### The work function and density of states near the Fermi level of films with (11-20) faces that contain silicon

This section records the work function and density of states near the Fermi level calculated for 10 films with (11-20) faces that contain silicon. All values came from PBEsol calculations carried out in VASP. The crystal structures had been relaxed with PBE before these calculations were made.

```
crystal              crystal structure                     film  work function (eV)  DOS within 0.2 eV of the Fermi level (states/eV per atom)
Ba2Ca3Si10(11-20)                    –  10 Å, Ba at the surface               3.053                                                      0.243
Si2Ge3C3(11-20)                   P3m1                    8.2 Å               4.641                                                      0.274
SiGe4C3(11-20)                    P3m1                    8.4 Å               4.561                                                      0.292
TaSiC2(11-20)                     P3m1                    9.7 Å               4.057                                                      0.311
Sr2Ca3Al5Si5(11-20)                  –  10 Å, Sr at the surface               3.687                                                      0.437
CoNiSi3Ge(11-20)                   R3m                    7.7 Å               4.955                                                      0.440
Ba2Ca3Al5Si5(11-20)                  –  10 Å, Ba at the surface               3.116                                                      0.443
CaAlSi(11-20)                        –  10 Å, Ca at the surface               4.123                                                      0.467
CaSi2(11-20)                 CdI2 type                    5.8 Å               4.051                                                      0.506
LuSi2(11-20)                    P6/mmm                    4.1 Å               4.552                                                      0.773
```

The highest density of states near the Fermi level in the table was that of LuSi2(11-20) (0.773 states/eV per atom), and the lowest was that of Ba2Ca3Si10(11-20) (0.243 states/eV per atom). Knowing the density of states near the Fermi level of a crystal in this table gave little indication of its work function. The 3 crystals that contain carbon had a mean density of states near the Fermi level of 0.292 states/eV per atom, compared with 0.473 states/eV per atom for the others. The crystals Sr2Ca3Al5Si5(11-20) and CoNiSi3Ge(11-20) had nearly the same density of states near the Fermi level (0.437 states/eV per atom and 0.440 states/eV per atom) but clearly different values of work function (3.687 eV and 4.955 eV).